### Calculated distance to the site's neighbours and change in volume per atom of point defects in crystals that contain aluminium

Calculated values of distance to the site's neighbours and change in volume per atom for 9 point defects in crystals that contain aluminium follow. Method: PBE. Program: Quantum ESPRESSO.

| crystal | crystal structure | defect | mean distance to neighbours (Å) | change in volume (%) |
|---|---|---|---|---|
| InAlSb2 | R3m | As-doped, cell of 28 atoms | 2.615 | -1.63 |
| VAl | P4/mmm | 12.5% Ga | 2.729 | -0.28 |
| ScAl3N4 | Pm-3m | 6.25% O | 2.183 | 0.33 |
| Al5CuWMo | P4/mmm | Nb-doped, cell of 32 atoms | 2.736 | 0.77 |
| AlGa4In3N8 | Pm | 12.5% C | 2.095 | 1.40 |
| AlRh | CsCl type | 25% Pt | 2.621 | 2.37 |
| AlP | I-4m2 | 12.5% Pb, −0.8% biaxial strain in the (001) plane | 2.623 | 3.27 |
| Al2GaN3 | P3m1 | 25% Mg | 2.066 | 3.87 |
| ScAlO3 | Pnma | 8.33% As | 2.690 | 24.91 |

No trend links the change in volume per atom to the distance to the site's neighbours among the listed crystals.